Crystals that contain arsenic: calculated minimum direct gaps

The table below lists the minimum direct gaps of 9 crystals that contain arsenic, as calculated with LDA in GPAW 26.7.0. The structures used here were relaxed beforehand with rev-vdW-DF2, a separate method from the one used for the properties. While the other values are calculated, the mean atomic mass is simply obtained from the chemical formula.

<table>
<tr><th>crystal</th><th>structure</th><th>mean atomic mass (u)</th><th>minimum direct gap (eV)</th></tr>
<tr><td>GaAsP2Se6</td><td>P2_1</td><td>68.0</td><td>0.56</td></tr>
<tr><td>Tl3As5O9</td><td>P31m</td><td>66.6</td><td>2.80</td></tr>
<tr><td>GaB3As2N2</td><td>Pmm2</td><td>35.0</td><td>1.06</td></tr>
<tr><td>AlB3As2N2</td><td>Pmm2</td><td>29.7</td><td>0.97</td></tr>
<tr><td>GaAsP2Te6</td><td>P2_1</td><td>97.2</td><td>0.26</td></tr>
<tr><td>AlB3As4</td><td>Pmm2</td><td>44.9</td><td>0.95</td></tr>
<tr><td>WSiAs2O8</td><td>Pm</td><td>40.8</td><td>1.93</td></tr>
<tr><td>BAs</td><td>P3m1</td><td>42.9</td><td>0.66</td></tr>
<tr><td>Ge2SbAsSe5</td><td>P3m1</td><td>81.9</td><td>0.16</td></tr>
</table>

As a broad tendency, the crystals with a higher mean atomic mass are the ones with a smaller minimum direct gap, though not in every case. The tendency does not hold for Tl3As5O9 and AlB3As2N2. Here the crystal with the higher mean atomic mass is Tl3As5O9 (66.6 u against 29.7 u), but the minimum direct gap of Tl3As5O9 (2.80 eV) is larger than that of AlB3As2N2 (0.97 eV). Among all entries, Tl3As5O9 shows the largest minimum direct gap and Ge2SbAsSe5 the smallest minimum direct gap, with values of 2.80 eV and 0.16 eV respectively.